Minimum direct gaps for a set of crystals of space group I4/mmm

For 14 crystals of space group I4/mmm, the table gives the minimum direct gaps. These are calculated values, obtained with r2SCAN in GPAW. Structures were relaxed with PBEsol first, and the properties were then calculated on those fixed structures with a different method. No calculation is behind the mean atomic mass. It is fixed by the composition given in the formula.

```
crystal,mean atomic mass (u),minimum direct gap (eV)
Cs2PdI6,125.96,0.72
Bi2SeO2,105.79,1.91
Ag3BrCl2,79.07,2.88
Ba2HfO4,73.88,4.06
Ba2ZnN2,73.61,0.68
Ta2O5,63.13,2.11
Ba2ZrO4,61.41,3.77
Ca2ZnAs2,59.08,1.20
Y2InN3,55.78,1.23
Sr2ZnN2,53.73,1.16
Ca2ZnP2,41.50,1.46
Ca2ZnN2,34.71,1.37
Sc2GaN3,33.61,0.89
K2MgH4,15.22,4.44
```

There is no clear trend linking the minimum direct gap to the mean atomic mass in this set. The minimum direct gap spans a range from 0.68 eV for Ba2ZnN2 up to 4.44 eV for K2MgH4, which mark the smallest and largest values in the set.